The table below lists the electronic permittivity, effective electron mass and effective hole mass of 8 crystals that contain silicon. I calculated all values with PBE+D3(BJ) in VASP.

```
crystal    structure  electronic relative permittivity  electron mass (mₑ)  hole mass (mₑ)
SiC      zinc blende                             6.944                0.29             0.5
GeSiC2         P-6m2                             9.175                0.40             0.5
SiSeS           P3m1                             8.657                0.32             0.5
SiGeN2           R3m                             6.379                0.49             1.0
SiS2        P4_2/nmc                             5.346                0.38             1.0
SiPCl           Ima2                             5.525                0.70             1.1
SiSe2           Ibam                             5.586                0.58             1.2
SiO2          I4/mcm                             2.582                0.47             2.7
```

If I sort the table by electronic permittivity, GeSiC2 comes out on top at 9.175 and SiO2 at the bottom at 2.582. As a rule of thumb, the effective hole mass and the electronic permittivity pull in opposite directions here: where the effective hole mass is larger, the electronic permittivity tends to be lower. SiSe2 and SiS2 break the pattern. With 1.2 mₑ, SiSe2 has the larger effective hole mass (against 1.0 mₑ for SiS2), while its electronic permittivity of 5.586 is higher than the 5.346 of SiS2.